Calculated minimum direct gap and effective electron mass of crystals of four elements

The values in the table are the minimum direct gap and effective electron mass of 7 crystals of four elements, each calculated with vdW-DF in SIESTA. The atomic positions and cells came from an earlier relaxation with r2SCAN.

\begin{tabular}{lrr}
\hline
crystal & minimum direct gap (eV) & electron mass (mₑ) \\
\hline
Zn3HgSe2S2 (Cm) & 0.730 & 0.1 \\
Zn3TeSeS (Imm2) & 1.378 & 0.1 \\
MgAg2SnS4 (I-42m) & 0.754 & 0.2 \\
Cs2SiI5Br (I4mm) & 0.350 & 0.3 \\
Li2GaInO4 (C2/m) & 3.288 & 0.4 \\
CaMgMo2N6 (Cm) & 0.323 & 0.8 \\
LaScAl2O6 (Imm2) & 3.693 & 1.8 \\
\hline
\end{tabular}

The effective electron masses did not follow the minimum direct gaps in any evident way. Among these crystals, LaScAl2O6 had the largest minimum direct gap, at 3.693 eV, and CaMgMo2N6 the smallest, at 0.323 eV.